### Crystals with the fcc structure, calculated lattice parameter a and density

The following table contains calculated lattice parameter a and density for 8 crystals with the fcc structure. The calculations used BLYP as implemented in GPAW 26.7.0.

```
crystal  a (Å)  density (g/cm³)
Al        4.11              2.6
Ir        3.93             21.1
Pb        5.16             10.0
W         4.08             18.0
Au        4.28             16.7
Ag        4.25              9.3
Cu        3.70              8.3
Pd        4.03             10.8
```

The lattice parameter a does not vary in any consistent way with the density among these crystals. Volumes calculated with BLYP tend to exceed measured values by a small amount, so the resulting densities are somewhat low.